**Calculated lattice parameter c, volume per atom and band gap of crystals of space group P31m that contain sulfur**

All entries in the table below, the lattice parameter c, volume per atom and band gap of 12 crystals of space group P31m that contain sulfur, are results of calculations with PBE performed in the unnamed plane-wave code.

| crystal | c (Å) | volume per atom (Å³) | band gap (eV) |
|---|---|---|---|
| Mg6Te2SeS3 | 6.8957 | 27.146 | 1.952 |
| MgZn3Cd2Se3S3 | 6.7736 | 24.241 | 0.970 |
| Zn3Pb3TeSe3S2 | 8.1650 | 30.216 | 0.932 |
| Mg2Zn3SnSe3S3 | 7.0662 | 24.726 | 0.851 |
| MgZn3Sn2Se3S3 | 7.6812 | 26.077 | 0.698 |
| Zn6Te3Se2S | 6.8568 | 25.892 | 0.391 |
| Zn6Te3SeS2 | 6.8042 | 25.291 | 0.324 |
| Cd6Te2SeS3 | 7.1778 | 29.844 | 0.296 |
| Cd3Hg3TeSe2S3 | 7.1366 | 29.242 | 0.000 |
| CdHg5S6 | 6.9060 | 26.763 | 0.000 |
| Cd3Hg3Te2SeS3 | 7.2244 | 30.225 | 0.000 |
| Zn3Hg3TeSe3S2 | 6.9480 | 26.626 | 0.000 |

The lattice parameter c spans a range from 6.7736 Å for MgZn3Cd2Se3S3 to 8.1650 Å for Zn3Pb3TeSe3S2. As a rule, crystals with a larger volume per atom also tend to have a larger lattice parameter c, though the tendency is not strict. Compare Mg6Te2SeS3 with Mg2Zn3SnSe3S3. Although Mg6Te2SeS3 has the larger volume per atom (27.146 Å³ versus 24.726 Å³), its lattice parameter c of 6.8957 Å is smaller than that of Mg2Zn3SnSe3S3, which is 7.0662 Å.